# Computed substitution energy and density of states near the Fermi level of copper-doped crystals

This table covers 7 copper-doped crystals. Its columns show the substitution energy and density of states near the Fermi level. Each value is the result of a calculation with PBE, done in Quantum ESPRESSO.

```
crystal,crystal structure,defect,substitution energy (eV),DOS within 0.4 eV of the Fermi level (states/eV per atom)
Pd2Ir,CdI2 type,"Cu-doped, cell of 27 atoms",-0.17,1.5
Mg3Au,P6_3/mmc,"Cu-doped, −0.8% biaxial strain in the (0001) plane, cell of 32 atoms",0.03,0.3
MnCoSb,half-Heusler,"Cu-doped, cell of 24 atoms",0.29,0.6
LiAg,R-3m,"Cu-doped, cell of 32 atoms",0.35,0.3
Ir,fcc,"Cu-doped, cell of 27 atoms",0.73,1.0
PdPb2,I4/mcm,"Cu-doped, cell of 24 atoms",0.81,0.5
NbAl3Pt2,Pmc2_1,"Cu-doped, cell of 24 atoms",1.25,0.5
```

Knowing the density of states near the Fermi level of a crystal in this table tells you little about its substitution energy. Cu-doped NbAl3Pt2 has the highest substitution energy in the table, at 1.25 eV. Cu-doped Pd2Ir has the lowest, at −0.17 eV. These are neutral defects. The energies count atoms as coming from, or going to, the pure elements.